**Crystals of space group I4/mcm that contain oxygen compared by lattice parameter c and density**

The table below lists the lattice parameter c and density of 13 crystals of space group I4/mcm that contain oxygen, all calculated with LDA in SIESTA 5.4.2.

| crystal | c (Å) | density (g/cm³) |
|---|---|---|
| MgSnO3 | 7.876 | 5.39 |
| SrHfO3 | 8.193 | 7.98 |
| BaZrO3 | 8.325 | 6.41 |
| MgTiO3 | 7.477 | 3.96 |
| ScInO3 | 7.759 | 5.61 |
| SrTiO3 | 7.742 | 5.30 |
| SrBiNO2 | 8.550 | 7.71 |
| MgZrO3 | 7.955 | 4.49 |
| SrSnO3 | 8.262 | 6.46 |
| SrSbNO2 | 8.067 | 6.51 |
| MgHfO3 | 7.899 | 7.06 |
| ScAlO3 | 7.127 | 4.40 |
| ScGaO3 | 7.316 | 5.40 |

As a general trend, a crystal with a larger lattice parameter c tends to have a higher density too. The trend does not hold for BaZrO3 and MgHfO3. Although the lattice parameter c of BaZrO3 is larger (8.325 Å against 7.899 Å), its density of 6.41 g/cm³ is lower than the 7.06 g/cm³ of MgHfO3. The highest density in the table belongs to SrHfO3, at 7.98 g/cm³, and the lowest to MgTiO3, at 3.96 g/cm³. If we separate out the 5 crystals that contain strontium, their mean density comes to 6.79 g/cm³, compared with 5.34 g/cm³ for the rest.